This table gives calculated values of the band gap and effective electron mass for 11 crystals of four elements. All values come from PBEsol calculations run in VASP.

```
crystal       structure  band gap (eV)  electron mass (mₑ)
K2BiSbF12          Cmmm          3.155               2.041
RbAgB2F8           Amm2          3.631               0.862
Zr2SiGeO8            C2          4.792               0.765
Na2La2Ti3O10     I4/mmm          2.102               0.581
KAlSnO4            P31c          2.678               0.456
Sr2HfPbO6          I4/m          2.418               0.396
K9Te3HF2          P-3m1          2.755               0.390
Ba2ScSbO6        P4/mmm          0.626               0.354
Sc3Al3Ga2P8        Cmm2          0.769               0.346
Zr3HfPb4O12        I4mm          2.132               0.324
BaMgSn2O6        P4/mmm          1.260               0.188
```

As a tendency, a crystal with a larger effective electron mass also has a larger band gap. Not every pair fits. Take Na2La2Ti3O10 (effective electron mass 0.581 mₑ, band gap 2.102 eV) and K9Te3HF2 (effective electron mass 0.390 mₑ, band gap 2.755 eV): Na2La2Ti3O10 has the larger effective electron mass, yet its band gap is smaller.